### Calculated elastic constant C11, Young's modulus and elastic constant C12 of crystals of space group P-3m1

In this example we computed the elastic constant C11, Young's modulus and elastic constant C12 of 9 crystals of space group P-3m1. Every calculation used MACE-MPA-0 and was run in MACE.

| crystal | C11 (GPa) | Young's modulus (GPa) | C12 (GPa) |
|---|---|---|---|
| CdSnPb4Te6 | 57.0 | 41.9 | 30 |
| MgSnPb4Te6 | 62.5 | 52.4 | 23 |
| Cd6SeS5 | 106.7 | 77.6 | 48 |
| Al3GaCu4O8 | 252.7 | 180.3 | 83 |
| Ti4Al2PC | 192.5 | 183.8 | 84 |
| Th2ZrO6 | 306.9 | 230.6 | 143 |
| Co5Cu | 343.4 | 235.4 | 132 |
| VMoAs2 | 246.2 | 274.6 | 88 |
| Hf2TiC2N | 498.0 | 437.9 | 138 |

The highest Young's modulus in the table belonged to Hf2TiC2N, with 437.9 GPa, and the lowest to CdSnPb4Te6, with 41.9 GPa. Next we compared the Young's modulus with the elastic constant C12. Crystals with a higher Young's modulus mostly had a higher elastic constant C12 as well, though not in every case. The trend did not hold for every pair. VMoAs2 had the higher Young's modulus (274.6 GPa against 230.6 GPa), yet its elastic constant C12 (88 GPa) was lower than that of Th2ZrO6 (143 GPa).